The table below lists 6 carbon-doped crystals together with their maximum atomic spin moment and gap between filled and empty levels, all of which were calculated with mBJ in VASP. Before these calculations, the crystal structures had been relaxed with a different method, namely PBEsol.

| crystal | crystal structure | defect | max. spin moment of an atom (μB) | gap between filled and empty levels (eV) |
|---|---|---|---|---|
| Sc2GaN3 | Immm | C-doped, cell of 30 atoms | 0.32 | 0.000 |
| ScInN2 | R-3m | C-doped, cell of 28 atoms | 0.32 | 0.385 |
| BeSiN2 | I-42d | C-doped, cell of 32 atoms | 0.37 | 1.616 |
| Si3N4 | P31c | C-doped, cell of 28 atoms | 0.41 | 2.782 |
| Si2N2O | Cmc2_1 | C-doped, cell of 30 atoms | 0.42 | 3.750 |
| Ge3N4 | I-43d | C-doped, cell of 28 atoms | 0.44 | 2.661 |

On the whole, the gap between filled and empty levels and the maximum atomic spin moment rise together: where the gap between filled and empty levels is larger, the maximum atomic spin moment is mostly larger too, with some exceptions. A counterexample is provided by C-doped Si3N4, whose gap between filled and empty levels of 2.782 eV is larger than the 2.661 eV of C-doped Ge3N4, while its maximum atomic spin moment (0.41 μB) is nevertheless smaller than the 0.44 μB of C-doped Ge3N4.